Calculations with PBE+D3, performed in SIESTA, provide the minimum direct gap, surface energy and ionisation energy of the 13 films that contain oxygen gathered in the following table.

```
crystal      crystal structure    film  minimum direct gap (eV)  surface energy (J/m²)  ionisation energy (eV)
SiO2(0001)              P3_121   9.1 Å                    3.750                  2.542                     8.4
GeO2(0001)              P3_221   7.6 Å                    2.458                  1.054                     8.1
SiGeO4(100)               Cmmm  12.3 Å                    2.198                  1.481                     7.9
CdSO4(100)              Pmn2_1   9.9 Å                    3.016                  0.635                     7.4
SnSiO4(010)               Cmmm   9.7 Å                    0.988                  1.495                     7.0
ZnSnO3(100)               C2/m  12.6 Å                    0.505                  0.973                     6.1
ZnO(10-10)            wurtzite   5.6 Å                    1.534                  1.286                     6.0
In2O3(0001)               R-3c   4.8 Å                    1.235                  1.368                     5.7
CdO(110)           zinc blende  10.9 Å                    0.559                  1.098                     5.6
La2O3(0001)              P-3m1   6.2 Å                    4.105                  0.998                     5.6
MgO(001)             rock salt  12.6 Å                    3.962                  1.406                     5.1
LaSbO4(010)               Pbcn  12.9 Å                    2.261                  1.188                     5.1
MgPbO2(100)             P4/nmm   6.4 Å                    1.434                  1.045                     4.6
```

Within this table, the ionisation energy and the surface energy show no clear relation to each other. The mean surface energy is 1.839 J/m² among the 3 crystals that contain silicon and 1.105 J/m² among the remaining ones.